Mean nearest-neighbour distance and electron affinity for a set of single layers

Listed below are 14 single layers, each with its mean nearest-neighbour distance and electron affinity, all calculated with WC as implemented in Quantum ESPRESSO 7.5.

<table>
<tr><th>crystal</th><th>mean nearest-neighbour distance (Å)</th><th>electron affinity (eV)</th></tr>
<tr><td>GeO</td><td>2.08</td><td>3.449</td></tr>
<tr><td>GaTe</td><td>2.55</td><td>3.840</td></tr>
<tr><td>AlN</td><td>1.80</td><td>2.428</td></tr>
<tr><td>InI3</td><td>2.92</td><td>4.490</td></tr>
<tr><td>ZnCl2</td><td>2.45</td><td>3.150</td></tr>
<tr><td>TiPbI3Cl3</td><td>2.58</td><td>5.056</td></tr>
<tr><td>ZrSeS</td><td>2.59</td><td>5.257</td></tr>
<tr><td>GeTe</td><td>2.70</td><td>3.490</td></tr>
<tr><td>AlBN2</td><td>1.53</td><td>1.950</td></tr>
<tr><td>Bi2S3</td><td>2.77</td><td>5.387</td></tr>
<tr><td>PtTe2</td><td>2.69</td><td>4.082</td></tr>
<tr><td>MoSe2</td><td>2.52</td><td>3.814</td></tr>
<tr><td>GeSe</td><td>2.51</td><td>3.438</td></tr>
<tr><td>GeS</td><td>2.38</td><td>3.316</td></tr>
</table>

The mean nearest-neighbour distance and the electron affinity rise together in most cases, though not in every pair of crystals. One departure concerns GeTe and TiPbI3Cl3. With a mean nearest-neighbour distance of 2.70 Å, GeTe exceeds TiPbI3Cl3 (2.58 Å), while its electron affinity, at 3.490 eV, is smaller than that of TiPbI3Cl3, at 5.056 eV.

The comparison of InI3 with ZrSeS likewise departs from the trend. Here InI3 exhibits the larger mean nearest-neighbour distance (2.92 Å versus 2.59 Å), yet its electron affinity of 4.490 eV is smaller than the 5.257 eV found for ZrSeS. Although the mean nearest-neighbour distance of GaTe (2.55 Å) is close to that of ZrSeS (2.59 Å), their electron affinity differs markedly: 3.840 eV against 5.257 eV. At the extremes of the table are Bi2S3, whose electron affinity of 5.387 eV is the largest electron affinity listed, and AlBN2, whose electron affinity of 1.950 eV is the smallest electron affinity. The 3 crystals that contain sulfur have a mean electron affinity of 4.653 eV, compared with 3.562 eV for the remainder.